Crystals with the hcp structure: density, mean nearest-neighbour distance and lattice parameter c

Given: the density, mean nearest-neighbour distance and lattice parameter c of 6 crystals with the hcp structure, as calculated with r2SCAN+rVV10 in the unnamed plane-wave code.

```
crystal  density (g/cm³)  mean nearest-neighbour distance (Å)  c (Å)
Pd                  12.0                               2.7248   4.60
Ru                  12.5                               2.6378   4.26
Rh                  12.5                               2.6681   4.33
Ni                   9.4                               2.4342   4.06
Pt                  21.3                               2.7250   4.73
Y                    4.5                               3.5394   5.67
```

Every crystal holds the same place whether sorted by lattice parameter c or by mean nearest-neighbour distance. At 5.67 Å, the lattice parameter c of Y is the largest. At 4.06 Å, that of Ni is the smallest.